None of the numbers below were measured. The transverse speed of sound, volume per atom and Young's modulus of these 8 crystals that contain aluminium were calculated with HSE06 in the unnamed code. One property here is not a result of the calculations at all: the mean atomic mass follows from the formula alone.

```
crystal	structure	transverse speed of sound (km/s)	mean atomic mass (u)	volume per atom (Å³)	Young's modulus (GPa)
AlAg	P-3m1	2.060	67.43	16.98	75.7
Al8CoNi3	Pm-3m	3.422	37.57	14.86	130.0
Al3Ni4Ge	Im-3m	3.280	48.54	11.79	193.6
TiNbAl2	P4/mmm	4.044	48.68	16.30	203.6
Ti6AlSnC2	Fm-3m	4.118	45.69	14.56	226.0
Al4CoNi2Rh	Pmmm	3.732	48.39	12.00	239.9
Al4CoNi2Ir	Pmmm	3.557	59.56	12.08	263.9
Ti3AlC	Pm-3m	5.277	36.52	14.25	288.9
```

Crystals with a higher transverse speed of sound tend to have a higher Young's modulus as well, though not in every case. The trend does not hold for TiNbAl2 and Al4CoNi2Ir. With 4.044 km/s against 3.557 km/s, TiNbAl2 is the one whose transverse speed of sound is higher, but its Young's modulus is lower (203.6 GPa against 263.9 GPa). No crystal in the table exceeds the Young's modulus of Ti3AlC, at 288.9 GPa, and none falls below that of AlAg, at 75.7 GPa.